Minimum direct gaps of crystals of space group C2/c: calculated values

The table below gives the minimum direct gaps of 13 crystals of space group C2/c, calculated with r2SCAN in VASP 6.6.1. The structures were not relaxed in these calculations but had been relaxed with PBE before. The mean atomic mass in the table is not a result of the calculations. It follows directly from the formula.

<table>
<tr><th>crystal</th><th>mean atomic mass (u)</th><th>minimum direct gap (eV)</th></tr>
<tr><td>CO2</td><td>14.7</td><td>7.7</td></tr>
<tr><td>Na4B2O5</td><td>17.6</td><td>4.3</td></tr>
<tr><td>KBiO2</td><td>70.0</td><td>2.2</td></tr>
<tr><td>KSbS2</td><td>56.2</td><td>1.9</td></tr>
<tr><td>LiAuO2</td><td>59.0</td><td>1.7</td></tr>
<tr><td>Al2SiO5</td><td>20.3</td><td>6.3</td></tr>
<tr><td>Li2ZrO3</td><td>25.5</td><td>4.4</td></tr>
<tr><td>Cu2Te</td><td>84.9</td><td>0.6</td></tr>
<tr><td>V2O5</td><td>26.0</td><td>1.7</td></tr>
<tr><td>AgAsO3</td><td>46.2</td><td>1.2</td></tr>
<tr><td>Nb2O5</td><td>38.0</td><td>3.1</td></tr>
<tr><td>GeO2</td><td>34.9</td><td>4.0</td></tr>
<tr><td>RbFeTe2</td><td>99.1</td><td>0.9</td></tr>
</table>

The minimum direct gap and the mean atomic mass tend to move in opposite directions: crystals with a larger minimum direct gap mostly show a lower mean atomic mass. For KBiO2 and AgAsO3 the tendency is reversed. The minimum direct gap is 2.2 eV for KBiO2 and 1.2 eV for AgAsO3, while the mean atomic mass is 70.0 u and 46.2 u, so that the mean atomic mass of KBiO2 is higher despite its larger minimum direct gap. The minimum direct gap is largest for CO2 and smallest for Cu2Te, at 7.7 eV and 0.6 eV. Averaged over the 10 crystals that contain oxygen, the minimum direct gap is 3.7 eV. For the remaining crystals it is 1.1 eV.